## Point defects in crystals that contain germanium: change in volume per atom, distance to the site's neighbours and density of states near the Fermi level

Using PBEsol in VASP, the change in volume per atom, distance to the site's neighbours and density of states near the Fermi level were calculated for 9 point defects in crystals that contain germanium, and these values make up the table below.

| crystal | crystal structure | defect | change in volume (%) | mean distance to neighbours (Å) | DOS within 0.4 eV of the Fermi level (states/eV per atom) |
|---|---|---|---|---|---|
| Ti3NbSi2Ge2 | Pmmm | 25% Sb | 4.3 | 2.89 | 0.58 |
| Ni4Si3Ge | R3 | 6.25% Fe | -0.7 | 2.58 | 0.39 |
| TaSiGe | P3_212 | 11.1% Al | 0.5 | 2.75 | 0.31 |
| PdPtSiGe | Pmn2_1 | 12.5% Bi | 3.3 | 2.81 | 0.30 |
| Pd2SiGe | Pmn2_1 | 25% In | 2.1 | 2.76 | 0.26 |
| Si3Ge2SnC2 | Pmm2 | 25% Bi, +3% biaxial strain in the (001) plane | 4.3 | 2.71 | 0.22 |
| SiGeSn2 | R-3m | 25% Ga | -0.4 | 2.62 | 0.19 |
| Rb2Zn3GeAs4 | C222 | 12.5% S | 0.4 | 2.52 | 0.17 |
| Pt2SiGe | Pmma | 25% Ga | -0.7 | 2.56 | 0.15 |

The density of states near the Fermi level and the distance to the site's neighbours appear to be linked, since a higher density of states near the Fermi level generally comes with a larger distance to the site's neighbours in this set. Not all crystals fit this pattern, as the case of Ni4Si3Ge with 6.25% Fe and Pd2SiGe with 25% In shows: the density of states near the Fermi level of Ni4Si3Ge with 6.25% Fe is higher (0.39 states/eV per atom against 0.26 states/eV per atom), while its distance to the site's neighbours is smaller (2.58 Å against 2.76 Å). The density of states near the Fermi level ranges from 0.15 states/eV per atom for Pt2SiGe with 25% Ga, which has the lowest density of states near the Fermi level, up to 0.58 states/eV per atom for Ti3NbSi2Ge2 with 25% Sb, which has the highest density of states near the Fermi level.